Basal-plane thermal expansion coefficient at 300 K, c-axis lattice thermal conductivity at 300 K, entropy at 298 K and Grüneisen parameter of crystals that contain gallium

UPET 0.3.1 calculations with PET-OMAD-S provided the basal-plane thermal expansion coefficient at 300 K, c-axis lattice thermal conductivity at 300 K, entropy at 298 K and Grüneisen parameter of the 16 crystals that contain gallium in the table.

| crystal | structure | basal-plane thermal expansion coefficient at 300 K (×10⁻⁶/K) | c-axis lattice thermal conductivity at 300 K (W/(m K)) | entropy at 298 K (J/(K·mol of atoms)) | Grüneisen parameter at 300 K |
|---|---|---|---|---|---|
| Al2GaP3 | P3m1 | 3 | 33 | 23.5 | 0.45 |
| Al2GaN3 | P3m1 | 3 | 83 | 12.7 | 0.78 |
| GaAlAs2 | P3m1 | 4 | 25 | 31.3 | 0.31 |
| AlGa2N3 | P3m1 | 4 | 93 | 14.7 | 0.80 |
| Al2GaAs3 | P3m1 | 4 | 30 | 30.2 | 0.53 |
| GaAlP2 | R3m | 4 | 39 | 24.8 | 0.61 |
| GaInN2 | R3m | 5 | 57 | 20.0 | 0.86 |
| GaAlP2 | P3m1 | 5 | 35 | 24.6 | 0.57 |
| Ga3SbP2 | P3m1 | 6 | 12 | 31.3 | 0.50 |
| AlGa3P4 | P3m1 | 6 | 38 | 26.0 | 0.68 |
| GaAlSb2 | P3m1 | 6 | 25 | 36.7 | 0.51 |
| GaAlN2 | R-3m | 9 | 16 | 14.8 | 1.81 |
| Sc2GaInN4 | R-3m | 10 | 5 | 19.3 | 1.88 |
| ScGaN2 | R-3m | 10 | 10 | 17.9 | 1.90 |
| Sc2GaN3 | P-3m1 | 12 | 8 | 17.4 | 2.03 |
| ScGaInN3 | P3m1 | 12 | 5 | 20.7 | 2.07 |

The table shows a tendency for the c-axis lattice thermal conductivity at 300 K and the basal-plane thermal expansion coefficient at 300 K to vary in opposite directions. AlGa3P4 departs from this tendency: its c-axis lattice thermal conductivity at 300 K is higher than that of GaAlAs2 (38 W/(m K) against 25 W/(m K)), yet its basal-plane thermal expansion coefficient at 300 K is larger (6 ×10⁻⁶/K against 4 ×10⁻⁶/K). Averaged over the 4 crystals that contain scandium, the c-axis lattice thermal conductivity at 300 K is 7 W/(m K). Over the other crystals it is 40 W/(m K).